Below are the effective hole mass and volume per atom of 13 crystals that contain gallium. All values were calculated with r2SCAN+rVV10 in the unnamed plane-wave code.

```
crystal	hole mass (mₑ)	volume per atom (Å³)
AlGaIn4N6 (Cm)	0.28	13.8
Ga5InN6 (P3m1)	0.60	12.0
LaGa2BiO6 (I-42m)	1.42	11.5
AlGa4In3P8 (Pm)	0.23	22.0
MgGa2Se4 (R-3m)	0.68	24.0
Sc3AlGa4O12 (P1)	4.21	11.2
LaLuGa2O6 (I-42m)	0.96	11.1
GaInS2 (P6_3mc)	0.39	23.9
Sc4GaN5 (Immm)	0.42	11.0
HfGaN2F (P-6m2)	0.33	12.0
LaYGa2O6 (I-42m)	0.86	11.2
Ga8Te2Se3S3 (P3m1)	0.27	24.8
ScAlGa2O6 (P1)	3.99	10.7
```

Of all entries, the volume per atom was largest for Ga8Te2Se3S3 (24.8 Å³) and smallest for ScAlGa2O6 (10.7 Å³). Crystals with a larger effective hole mass mostly had a smaller volume per atom.

One exception was LaGa2BiO6: its effective hole mass was larger than that of Sc4GaN5 (1.42 mₑ against 0.42 mₑ), yet its volume per atom was larger (11.5 Å³ against 11.0 Å³). A further exception appeared when MgGa2Se4 was compared with HfGaN2F. Despite the larger effective hole mass of MgGa2Se4 (0.68 mₑ, against 0.33 mₑ for HfGaN2F), the volume per atom of MgGa2Se4 came out larger: 24.0 Å³ for MgGa2Se4 and 12.0 Å³ for HfGaN2F. Calculations of this kind do not tell whether every crystal here can be made. Some of them exist only on paper.